## Crystals of space group I-43m: mean nearest-neighbour distance and minimum direct gap

Listed are 10 crystals of space group I-43m and their mean nearest-neighbour distance and minimum direct gap. The calculations used PBEsol and were carried out in VASP.

| crystal | mean nearest-neighbour distance (Å) | minimum direct gap (eV) |
|---|---|---|
| Na3PSe4 | 2.50 | 0.98 |
| K3SbS4 | 2.65 | 2.22 |
| TaTl3O4 | 2.21 | 2.77 |
| Na3SbO4 | 2.12 | 2.36 |
| K3SbO4 | 2.22 | 2.79 |
| Li3SbO3 | 1.91 | 2.98 |
| Na3AsS4 | 2.44 | 1.38 |
| Na3SbS4 | 2.57 | 1.85 |
| NbTl3Se4 | 2.69 | 1.85 |
| Li3TaO4 | 1.97 | 4.37 |

In most pairs of crystals, the one with the larger mean nearest-neighbour distance has the smaller minimum direct gap. K3SbS4 and Na3AsS4 go against this. Although K3SbS4 has the larger mean nearest-neighbour distance of the two (2.65 Å and 2.44 Å), its minimum direct gap of 2.22 eV is larger than the 1.38 eV of Na3AsS4. NbTl3Se4 and Na3PSe4 form a further exception. For NbTl3Se4 the mean nearest-neighbour distance is 2.69 Å and for Na3PSe4 it is 2.50 Å, so NbTl3Se4 has the larger mean nearest-neighbour distance. Even so, the minimum direct gap of NbTl3Se4, 1.85 eV, is larger than that of Na3PSe4, 0.98 eV. Crystals that contain oxygen, 5 in all, average 3.05 eV in minimum direct gap, against 1.66 eV for the rest. At one end of the minimum direct gap column stands Li3TaO4 with 4.37 eV. At the other end stands Na3PSe4 with 0.98 eV.